# The substitution energy, change in volume per atom and distance to the site's neighbours of point defects in crystals that contain germanium

We look at the substitution energy, change in volume per atom and distance to the site's neighbours of 7 point defects in crystals that contain germanium. The numbers are calculated, not measured. The method is PBE, and the program is Quantum ESPRESSO.

```
crystal    crystal structure                      defect  substitution energy (eV)  change in volume (%)  mean distance to neighbours (Å)
Ru4Si3Ge                  R3  Ir-doped, cell of 32 atoms                      0.20                 0.269                             2.74
Ti2GeC              P6_3/mmc   V-doped, cell of 32 atoms                      0.70                -0.890                             2.06
Si4Ge3C                P-43m  As-doped, cell of 32 atoms                      0.02                 0.041                             2.43
SrGe2              CdI2 type  Ba-doped, cell of 27 atoms                     -0.01                 1.272                             3.21
Zr2Ge2PCl               P4mm  Se-doped, cell of 24 atoms                     -0.57                 1.234                             2.85
PdIrGe                P4/nmm  Au-doped, cell of 24 atoms                      0.38                 1.150                             2.42
Si5Ge                   Imm2  Ga-doped, cell of 30 atoms                      0.51                 0.472                             2.43
```

Of all crystals in the table, V-doped Ti2GeC has the highest substitution energy, at 0.70 eV. The lowest substitution energy belongs to Se-doped Zr2Ge2PCl, at -0.57 eV. A higher substitution energy usually means a smaller distance to the site's neighbours in this table. The link is a tendency, not an exact one. Compare Ir-doped Ru4Si3Ge with As-doped Si4Ge3C. The substitution energy of Ir-doped Ru4Si3Ge is higher, 0.20 eV against 0.02 eV. But the distance to the site's neighbours of Ir-doped Ru4Si3Ge is larger, 2.74 Å against 2.43 Å.